# Worked example on crystals that contain platinum: degree of spin polarisation near the Fermi level, Fermi velocity and maximum atomic spin moment

The values in the table were not taken from experiment but calculated with r2SCAN in VASP 6.6.1: they gave the degree of spin polarisation near the Fermi level, Fermi velocity and maximum atomic spin moment of 8 crystals that contain platinum. We took the crystal structures as previously relaxed with PBEsol. We obtained the mean atomic mass from the formula of each crystal, not from the calculations.

```
crystal      structure  degree of spin polarisation (%)  mean atomic mass (u)  mean Fermi velocity (×10⁵ m/s)  max. spin moment of an atom (μB)
DyPtBi    half-Heusler                             94.9                188.85                           0.491                             4.748
FeNiPtIr          P2/m                             40.4                125.46                           4.275                             3.230
FeCoNiPt          P2/m                             46.5                 92.14                           4.254                             3.107
Co2PtRh           P2/m                             56.4                103.96                           3.946                             2.133
CoNiPt2             Cm                             67.3                126.95                           3.357                             2.083
Co2NiPt           P4mm                             69.1                 92.91                           3.206                             2.050
VPtSi     half-Heusler                            100.0                 91.37                           1.849                             1.107
Ni2Pt             Immm                             74.6                104.16                           3.223                             0.829
```

The table showed a tendency for the Fermi velocity to be lower in crystals whose degree of spin polarisation near the Fermi level was higher. One exception was VPtSi. Its degree of spin polarisation near the Fermi level of 100.0 % was higher than the 94.9 % of DyPtBi, but its Fermi velocity of 1.849 ×10⁵ m/s was higher than the 0.491 ×10⁵ m/s of DyPtBi. At one end of the range stood FeNiPtIr, with a Fermi velocity of 4.275 ×10⁵ m/s, the highest Fermi velocity in the table. At the other end stood DyPtBi, with 0.491 ×10⁵ m/s. We split the table into the 5 crystals that contain nickel and the others. The mean Fermi velocity was 3.663 ×10⁵ m/s for the first group and 2.095 ×10⁵ m/s for the second.